## The density, volume per atom and formation energy of crystals of space group P-62m

Calculations with PBEsol in VASP provide the density, volume per atom and formation energy of the 8 crystals of space group P-62m gathered in the table below.

| crystal | density (g/cm³) | volume per atom (Å³) | formation energy (eV/atom) |
|---|---|---|---|
| NaS | 2.08 | 22.021 | −0.84 |
| CsS | 3.58 | 38.312 | −0.99 |
| CaCuP | 4.42 | 16.838 | −0.78 |
| Zr6NiGe2 | 7.26 | 19.085 | −0.62 |
| Pd6Si2Ge | 9.97 | 14.205 | −0.68 |
| Pd2Ge | 10.72 | 14.736 | −0.58 |
| Zr3Ta3NiGe2 | 10.75 | 17.509 | −0.36 |
| InBi5 | 10.86 | 29.543 | 0.07 |

A tendency can be seen between the two properties, in that a higher density usually comes with a higher formation energy. A departure from this tendency is seen for CsS and NaS. Of the two, CsS has the higher density, 3.58 g/cm³ compared with 2.08 g/cm³, whereas its formation energy, −0.99 eV/atom, is lower than the −0.84 eV/atom of NaS. Averaged over the 4 crystals that contain germanium, the density comes to 9.68 g/cm³, compared with 5.23 g/cm³ for the remainder. Although the density of Zr3Ta3NiGe2 (10.75 g/cm³) is close to that of InBi5 (10.86 g/cm³), the two are clearly apart in formation energy, with −0.36 eV/atom against 0.07 eV/atom. Among these crystals the density is highest for InBi5, at 10.86 g/cm³, and lowest for NaS, at 2.08 g/cm³.